# Comparing crystals of space group C2/m by minimum direct gap and effective electron mass

For 7 crystals of space group C2/m we calculated the minimum direct gap and effective electron mass with revTPSS in VASP 6.6.1, and the results are in the table below. The structures used here come from an earlier relaxation with r2SCAN. The mean atomic mass in the table comes straight from the formula, not from the calculations.

| crystal | minimum direct gap (eV) | electron mass (mₑ) | mean atomic mass (u) |
|---|---|---|---|
| ScGaIn2N4 | 1.161 | 0.11 | 50.04 |
| Cd3SiGe2N6 | 1.296 | 0.13 | 49.55 |
| ScAlIn2N4 | 1.831 | 0.17 | 44.70 |
| YScIn2N4 | 1.981 | 0.19 | 52.44 |
| Ga2In2GeO8 | 1.702 | 0.23 | 43.82 |
| HfSn3O8 | 2.131 | 0.27 | 55.22 |
| HfSi3O8 | 3.580 | 0.90 | 32.56 |

On the whole, the minimum direct gap and the effective electron mass go up together: a larger minimum direct gap tends to come with a larger effective electron mass. The trend breaks for ScAlIn2N4 and Ga2In2GeO8. ScAlIn2N4 has a minimum direct gap of 1.831 eV and Ga2In2GeO8 one of 1.702 eV, yet the effective electron mass is 0.17 mₑ for ScAlIn2N4 and 0.23 mₑ for Ga2In2GeO8, so smaller for ScAlIn2N4. The effective electron mass ranges from 0.11 mₑ for ScGaIn2N4 up to 0.90 mₑ for HfSi3O8.